### Crystals of two elements and their calculated density of states near the Fermi level, degree of spin polarisation near the Fermi level and maximum atomic spin moment

This brief covers 11 crystals of two elements. Their density of states near the Fermi level, degree of spin polarisation near the Fermi level and maximum atomic spin moment, as listed in the table, were calculated with r2SCAN in VASP. Prior to these calculations, all structures were relaxed using PBE.

```
crystal    structure  DOS within 0.2 eV of the Fermi level (states/eV per atom)  degree of spin polarisation (%)  max. spin moment of an atom (μB)
Ni3Pt          Fm-3m                                                       1.10                            71.80                              0.77
ScCo2    cubic Laves                                                       0.93                            59.09                              1.44
Fe3Ni5          Pmm2                                                       0.84                            68.90                              2.98
CoMo3         P4/mmm                                                       0.73                            18.40                              1.80
LaNi5         P6/mmm                                                       0.73                            57.02                              0.47
FeCo3         P4/mmm                                                       0.71                            63.21                              2.85
AlCo3          P-3m1                                                       0.58                            49.30                              2.00
CoCu2      CdI2 type                                                       0.56                            49.27                              1.91
MnP             Pnma                                                       0.45                            38.70                              1.82
CoGe       CsCl type                                                       0.28                            27.13                              0.99
MnB             Pnma                                                       0.21                            20.65                              2.26
```

- The highest density of states near the Fermi level in the table belongs to Ni3Pt (1.10 states/eV per atom). The lowest belongs to MnB (0.21 states/eV per atom).
- Density of states near the Fermi level and degree of spin polarisation near the Fermi level broadly go together in this set, with a higher density of states near the Fermi level usually matched by a higher degree of spin polarisation near the Fermi level.
- The tendency does not hold for CoMo3 and CoCu2. Although CoMo3 has a higher density of states near the Fermi level (0.73 states/eV per atom, against 0.56 states/eV per atom for CoCu2), its degree of spin polarisation near the Fermi level of 18.40 % is lower than the 49.27 % of CoCu2.
- Averaged over the 3 crystals that contain nickel, the density of states near the Fermi level is 0.89 states/eV per atom. For the remaining crystals the mean is 0.56 states/eV per atom.